This table holds 6 crystals of space group P6/mmm that contain platinum. Its columns give the lattice parameter a and c-axis product of resistivity and mean free path. All values came from PBEsol calculations in VASP 6.6.1.

```
crystal    a (Å)  c-axis product of resistivity and mean free path (×10⁻¹⁶ Ω m²)
LiPt5     5.2264                                                           8.879
SrGa2Pt3  5.6147                                                           7.186
CaPt5     5.3132                                                           8.545
Li2Pt     4.1430                                                           6.648
LaPt5     5.3784                                                           7.139
YPt5      5.2746                                                           6.559
```

In these crystals, the c-axis product of resistivity and mean free path did not follow the lattice parameter a in any clear way. The c-axis product of resistivity and mean free path was largest for LiPt5 (8.879 ×10⁻¹⁶ Ω m²) and smallest for YPt5 (6.559 ×10⁻¹⁶ Ω m²).